Here we collect the densities of states near the Fermi level of 10 crystals that contain cobalt. The values come from calculations with LDA, run in FLEUR. The geometries come from an earlier relaxation with PBEsol. The formula alone gives the mean atomic mass. No calculation is needed for it.

| crystal | structure | DOS within 0.2 eV of the Fermi level (states/eV per atom) | mean atomic mass (u) |
|---|---|---|---|
| Co3Au3Sn2 | P-6m2 | 1.2 | 125.64 |
| CoRu5 | P-6m2 | 0.9 | 94.05 |
| HfCo2Si2 | I4/mmm | 0.5 | 70.51 |
| HfCoNiSi2 | I-4m2 | 0.8 | 70.46 |
| Mn2ZnCoGe2 | P-6m2 | 0.7 | 63.24 |
| LaCo2Si2 | I4/mmm | 0.8 | 62.59 |
| Co3PtSi4 | R3 | 0.4 | 60.53 |
| Fe3Co2 | I4/mmm | 0.9 | 57.08 |
| CoPdSi4 | P4/mmm | 0.2 | 46.28 |
| CoNi2Si6 | Immm | 0.2 | 38.31 |

The mean atomic mass and the density of states near the Fermi level tend to rise together. A higher mean atomic mass usually goes with a higher density of states near the Fermi level. HfCo2Si2 and Fe3Co2 go against this trend. HfCo2Si2 has the higher mean atomic mass of the two, 70.51 u against 57.08 u. Yet its density of states near the Fermi level is lower: 0.5 states/eV per atom against 0.9 states/eV per atom. The 6 crystals that contain silicon have a mean density of states near the Fermi level of 0.5 states/eV per atom. The others have a mean of 0.9 states/eV per atom.